Calculated bulk modulus, minimum optical phonon frequency, longitudinal speed of sound and Young's modulus (method PET-OMAD-S, code UPET) are tabulated for 12 crystals that contain strontium.

| crystal | structure | bulk modulus (GPa) | min. optical phonon at Γ (cm⁻¹) | longitudinal speed of sound (km/s) | Young's modulus (GPa) |
|---|---|---|---|---|---|
| Sr2BIN2 | R-3m | 43.3 | 43.3 | 3.77 | 32.5 |
| BaSrPI | R3m | 27.0 | 55.9 | 3.29 | 39.4 |
| SrPb | Cmcm | 27.1 | 35.5 | 2.64 | 39.9 |
| SrCaSbI | Pmmm | 32.3 | 43.8 | 3.55 | 46.5 |
| Sr2Si | Pnma | 29.1 | 64.5 | 4.04 | 51.5 |
| SrHfSb2Te2 | P4mm | 49.5 | 52.5 | 3.27 | 63.4 |
| Sr2FeH6 | Fm-3m | 49.3 | 132.1 | 4.77 | 77.4 |
| SrMgSe2 | P4/mmm | 53.1 | -51.3 | 4.65 | 77.8 |
| SrSi2 | CdI2 type | 54.9 | 158.1 | 5.24 | 78.8 |
| Sr2HN | R-3m | 45.4 | 120.6 | 5.12 | 105.0 |
| SrOs4Sb12 | Im-3 | 92.4 | 39.9 | 3.98 | 111.4 |
| SrWO3 | cubic perovskite | 205.6 | 78.5 | 5.81 | 164.2 |

- SrWO3 marks the upper end of the longitudinal speed of sound range with 5.81 km/s, and SrPb the lower end with 2.64 km/s.
- Where the Young's modulus is higher, the longitudinal speed of sound is usually higher too.
- Compare SrHfSb2Te2 and Sr2BIN2: Young's modulus 63.4 GPa and 32.5 GPa, longitudinal speed of sound 3.27 km/s and 3.77 km/s. Despite the higher Young's modulus, SrHfSb2Te2 has the lower longitudinal speed of sound.
- The 3 crystals that contain iodine have a mean longitudinal speed of sound of 3.54 km/s. For the others, the mean is 4.39 km/s.

The table reports imaginary phonon frequencies as negative values. Any such value means that the structure is not stable in this form.